We tabulate the volume per atom and maximum atomic spin moment for 8 crystals of space group P6/mmm. Every entry was calculated. The method is PBEsol, and the program is VASP 6.6.1.

| crystal | volume per atom (Å³) | max. spin moment of an atom (μB) |
|---|---|---|
| ThNi5 | 13.47 | 0.24 |
| YIn2Ru3 | 18.85 | 0.59 |
| SrLi9Co2 | 18.05 | 1.31 |
| CaLi9Co2 | 17.19 | 1.32 |
| BaLi9Co2 | 18.39 | 1.37 |
| YCo3Ir2 | 14.72 | 1.38 |
| ErGa2 | 19.43 | 2.48 |
| ErPt5 | 17.72 | 2.54 |

The volume per atom does not follow the maximum atomic spin moment in any clear way here. Only one element differs along CaLi9Co2 1.32 μB, SrLi9Co2 1.31 μB, BaLi9Co2 1.37 μB. It moves down its group. The maximum atomic spin moment does not follow a single direction.